Table: band gaps of crystals of space group P2

Calculated band gaps for 6 crystals of space group P2 are tabulated here. Method: LDA, program: GPAW. Structures were relaxed beforehand with rev-vdW-DF2. The mean atomic mass is not a calculated result. It follows from the formula.

| crystal | mean atomic mass (u) | band gap (eV) |
|---|---|---|
| ZrPt2SnS8 | 71.38 | 1.1 |
| ZrTi2SnS8 | 46.85 | 0.0 |
| WSiGeO6 | 42.28 | 2.7 |
| ZrMo2SnS8 | 54.86 | 0.0 |
| ZrTa2SnS8 | 69.03 | 0.0 |
| Cu2WSe2S2 | 76.14 | 1.0 |

The band gap and the mean atomic mass show no clear relation in this table. With LDA, expect band gaps somewhat smaller than the measured ones. Some of these crystals exist only on paper, and the calculations do not tell which of them can be made.